# Lattice parameter c and band gap in crystals of space group I-4 that contain selenium

The table lists lattice parameter c and band gap for 15 crystals of space group I-4 that contain selenium. All values were calculated with PBE in Quantum ESPRESSO.

| crystal | c (Å) | band gap (eV) |
|---|---|---|
| Au2GePbSe4 | 12.7331 | 0.204 |
| Cu2GePbSe4 | 12.0320 | 0.000 |
| In2CuAgSe4 | 12.0212 | 0.000 |
| In2CdSe4 | 11.7754 | 0.942 |
| ZnIn2Se4 | 11.7538 | 0.960 |
| Cu2HgSiSe4 | 11.4619 | 0.000 |
| AlGaCu2Se4 | 11.1988 | 0.382 |
| ZnGa2Se4 | 11.0619 | 1.387 |
| KIn2AgSe4 | 11.0238 | 0.539 |
| TiSnSe4 | 10.6016 | 0.532 |
| SiSnSe4 | 9.7866 | 1.578 |
| La4MgHgSe8 | 9.4097 | 0.512 |
| GaPSe4 | 9.3872 | 1.479 |
| CaLa4ZnSe8 | 9.3495 | 1.000 |
| CaLa4CdSe8 | 9.2631 | 1.278 |

There is a tendency here. Crystals with a larger lattice parameter c mostly show a smaller band gap. One exception is ZnIn2Se4 compared with La4MgHgSe8. The lattice parameter c of ZnIn2Se4 is larger (11.7538 Å against 9.4097 Å). Its band gap, 0.960 eV, is still larger than the 0.512 eV of La4MgHgSe8. Group the crystals by whether they contain lanthanum. There are 3 that do, with a mean lattice parameter c of 9.3408 Å. The others have a mean of 11.2364 Å. A similar lattice parameter c does not mean a similar band gap. AlGaCu2Se4 and ZnGa2Se4 show this: 11.1988 Å and 11.0619 Å, but 0.382 eV and 1.387 eV.